## Listing of formation energy, Debye temperature, minimum optical phonon frequency and estimated Vickers hardness for crystals of space group R3m that contain arsenic

Below are 15 crystals of space group R3m that contain arsenic with their formation energy, Debye temperature, minimum optical phonon frequency and estimated Vickers hardness, each calculated in UPET 0.3.1 using PET-OMAD-S.

| crystal | formation energy (eV/atom) | elastic Debye temperature (K) | min. optical phonon at Γ (cm⁻¹) | estimated Vickers hardness (GPa) |
|---|---|---|---|---|
| Al8AsP7 | -0.5489 | 492 | 44.3 | 6 |
| Ga3AlAs4 | -0.3398 | 321 | 46.8 | 6 |
| Al5SbAsP3 | -0.4110 | 392 | 46.4 | 5 |
| Al7SbAs5P | -0.3849 | 357 | 36.0 | 5 |
| Ga3In2As2P3 | -0.2626 | 305 | 35.8 | 5 |
| Al2Ga2InAs5 | -0.3182 | 302 | 36.0 | 5 |
| Al3GaSb2As2 | -0.2154 | 296 | 43.0 | 5 |
| Al4Sb3As | -0.1709 | 291 | 42.3 | 4 |
| In5As2P3 | -0.1953 | 261 | 32.9 | 4 |
| Ga3In2SbAs4 | -0.2051 | 251 | 29.6 | 4 |
| Ga7Sb6As | -0.1389 | 242 | 25.0 | 4 |
| Ga2In5As7 | -0.2087 | 244 | 24.6 | 4 |
| GaIn4As5 | -0.2029 | 239 | 30.8 | 4 |
| Ga2In3Sb4As | -0.1029 | 211 | 26.7 | 3 |
| Ga4In3As5N2 | -0.0647 | 231 | 17.1 | 3 |

A higher Debye temperature mostly comes with a lower formation energy. Compare Al4Sb3As with Ga2In5As7: the Debye temperature of Al4Sb3As is higher at 291 K (against 244 K), but its formation energy of -0.1709 eV/atom is higher than the -0.2087 eV/atom of Ga2In5As7.